Below are 16 crystals of three elements. For each one the table gives the minimum direct gap and formation energy, as calculated with LDA in SIESTA.

```
crystal,minimum direct gap (eV),formation energy (eV/atom)
B3BiAs2 (P3m1),0.917,0.35
KMgBi (P4/nmm),0.487,-0.57
LiMgN (half-Heusler),2.609,-1.03
SiPN3 (Amm2),1.291,-1.12
SnPb2O3 (P2_1/m),1.833,-1.40
Y3InN4 (Cmmm),0.697,-1.78
MgSn3O4 (P4mm),1.114,-1.84
MgZn6O7 (C2/m),1.590,-1.92
ScAlN2 (P4/mmm),0.494,-2.04
AlTlF4 (P4/mmm),4.188,-3.27
MgAl2O4 (R3m),4.741,-3.37
YNbO4 (C2/m),3.805,-3.51
YAl3O6 (R3),5.221,-3.56
NaMgF3 (Cmcm),6.884,-3.66
ZrHfO4 (Pmmn),4.109,-3.98
Zr2HfO6 (P-3m1),3.684,-4.03
```

At the top end of the minimum direct gap range sits NaMgF3 with 6.884 eV, and at the bottom end sits KMgBi with 0.487 eV. Crystals with a higher formation energy tend to have a smaller minimum direct gap, though there are exceptions. Exceptions exist. Take LiMgN: its formation energy, -1.03 eV/atom, is higher than that of ScAlN2, -2.04 eV/atom. Yet its minimum direct gap, 2.609 eV, is larger than that of ScAlN2, 0.494 eV. On average, the minimum direct gap is 1.273 eV for the 4 crystals that contain nitrogen, and 3.214 eV for the others.